Crystals that contain cadmium: maximum atomic spin moments

Using FLEUR at the WC level, the maximum atomic spin moments were obtained for 15 crystals that contain cadmium. They are listed below. Before these calculations, the structures were relaxed with PBE. The mean atomic mass column is obtained from the formula, not from the calculations.

```
crystal            mean atomic mass (u)  max. spin moment of an atom (μB)
Cd3CoAgAu3 (P4mm)                 136.9                             1.489
Cd3CoAgPt3 (P4mm)                 136.2                             1.664
SmCd (CsCl type)                  131.4                             5.705
Cd3CoAgRu3 (P4mm)                 100.9                             1.542
Mn5CdTe6 (C2/m)                    96.1                             3.849
Cd3CoCu3Ag (P4mm)                  86.8                             1.401
MnCdSe2 (R-3m)                     81.3                             4.299
MnCdSe2 (R3m)                      81.3                             4.284
Cr2CdSe4 (spinel)                  76.0                             2.901
Mn5CdSe6 (C2/m)                    71.7                             4.171
Ba2CdOsO6 (Fm-3m)                  67.3                             1.033
MnCd3O4 (P4/mmm)                   57.0                             4.472
Sr2CdReO6 (Fm-3m)                  57.0                             0.545
Cr2CdS4 (spinel)                   49.2                             2.835
CrAlCdS4 (Imma)                    45.7                             2.798
```

The extremes of maximum atomic spin moment are SmCd with 5.705 μB and Sr2CdReO6 with 0.545 μB. Across this table, the maximum atomic spin moment gives no clear guide to the mean atomic mass. The 5 crystals that contain manganese have a mean maximum atomic spin moment of 4.215 μB. The others average 2.191 μB.